## Calculated minimum direct gaps of crystals of space group Cm

The following table gathers 11 crystals of space group Cm, together with their minimum direct gaps as calculated at the PBE+D3 level in SIESTA. Before these calculations, all structures were relaxed with a different method, PBE. Unlike the other columns, the mean atomic mass was not calculated but simply follows from the formula of each crystal.

```
crystal,minimum direct gap (eV),mean atomic mass (u)
Al4AsP3,1.749,34
Al3GaIn2N6,1.540,39
Al2AsP,1.777,40
AlGaIn2O6,1.433,42
AlGaIn2S6,1.331,52
Ga3As2P,0.624,65
AlGaInAs3,0.439,73
ZnCdHgS3,0.800,79
AlGaIn2Se6,0.856,80
Zn3Te2S,0.817,81
Zn2Cd3TeSe4,0.710,91
```

On the whole, the minimum direct gap falls as the mean atomic mass rises: where the mean atomic mass is higher, the minimum direct gap is usually smaller. Not every pair follows the trend. Compare AlGaIn2Se6 and Ga3As2P: the mean atomic mass is 80 u for AlGaIn2Se6 and 65 u for Ga3As2P, while the minimum direct gap is 0.856 eV and 0.624 eV, so here the minimum direct gap is larger for the crystal whose mean atomic mass is higher.